For 11 crystals that contain strontium, the volume per atom, band gap on the k-point mesh and net spin moment per atom were calculated with PBE+U using VASP 6.6.1 and are given below. Gaps under 0.1 eV are given as zero. The mean atomic mass is not a calculated result but follows from the chemical formula.

| crystal | structure | volume per atom (Å³) | mean atomic mass (u) | gap on the k-point mesh (eV) | net moment per atom (μB) |
|---|---|---|---|---|---|
| Sr2Mn7F18 | P-1 | 14.42 | 33.40 | 3.67 | 0.18 |
| SrGd2Ta2O9 | Cmc2_1 | 14.10 | 64.86 | 2.56 | 0.00 |
| Sr3ScFeO6 | R-3c | 14.06 | 41.79 | 2.55 | 0.00 |
| Ba3SrV2O9 | P6_3/mmc | 15.68 | 49.70 | 2.06 | 0.00 |
| Sr4V6O13 | I-43m | 18.98 | 37.57 | 1.06 | 0.52 |
| SrCr2Ni2O8 | P1 | 12.25 | 33.61 | 0.76 | 0.46 |
| Sr3Cr2IrO9 | C2/c | 12.66 | 46.87 | 0.44 | 0.00 |
| Sr6FeNi3O12 | R32 | 13.26 | 43.17 | 0.00 | 0.27 |
| SrMn4Co3O12 | Im-3 | 10.37 | 33.81 | 0.00 | 1.05 |
| Sr3MgNi4O8 | Pmmm | 13.05 | 40.62 | 0.00 | 0.00 |
| SrMn2NiO6 | C2/m | 11.22 | 35.22 | 0.00 | 0.80 |

In most cases, the net spin moment per atom is smaller where the mean atomic mass is higher. Sr4V6O13 departs from this trend: its mean atomic mass of 37.57 u exceeds the 33.40 u of Sr2Mn7F18, yet its net spin moment per atom of 0.52 μB is larger than the 0.18 μB of Sr2Mn7F18. The mean net spin moment per atom is 0.68 μB among the 3 crystals that contain manganese and 0.16 μB among the others. Although SrCr2Ni2O8 and SrMn4Co3O12 share almost the same mean atomic mass (33.61 u, 33.81 u), their net spin moments per atom differ clearly, at 0.46 μB and 1.05 μB.